# Calculated density of states near the Fermi level and Fermi velocity of crystals of three elements

This table brings together 9 crystals of three elements and reports their density of states near the Fermi level and Fermi velocity, which we compute with HSE06 in the unnamed code. Before these calculations, the crystal structures had been relaxed with r2SCAN. We derive the mean atomic mass from the formula rather than from the calculations.

\begin{tabular}{lrrr}
\hline
crystal & mean atomic mass (u) & DOS within 0.2 eV of the Fermi level (states/eV per atom) & mean Fermi velocity (×10⁵ m/s) \\
\hline
AlGaCo2 (Heusler) & 53.6 & 0.239 & 4.1 \\
InAgAu2 (I-4m2) & 154.2 & 0.251 & 12.5 \\
MgTaPt2 (P4/mmm) & 148.9 & 0.278 & 8.2 \\
Sc2AsS (R-3m) & 49.2 & 0.303 & 7.5 \\
Sc2AsSe (R-3m) & 61.0 & 0.337 & 6.8 \\
Sc2AsO (R-3m) & 45.2 & 0.343 & 5.5 \\
Sc2AsTe (R-3m) & 73.1 & 0.375 & 5.8 \\
W2SiGe (Cmmm) & 117.1 & 0.539 & 8.0 \\
TiCo2Mo (Cmmm) & 65.4 & 0.724 & 4.7 \\
\hline
\end{tabular}

InAgAu2 has the highest Fermi velocity in the table, 12.5 ×10⁵ m/s, and AlGaCo2 the lowest, 4.1 ×10⁵ m/s. On the whole, the mean atomic mass grows with the Fermi velocity: where the Fermi velocity is higher, the mean atomic mass is mostly higher too. Sc2AsS and TiCo2Mo run against this trend: Sc2AsS has the higher Fermi velocity (7.5 ×10⁵ m/s against 4.7 ×10⁵ m/s), yet its mean atomic mass is lower, 49.2 u against 65.4 u.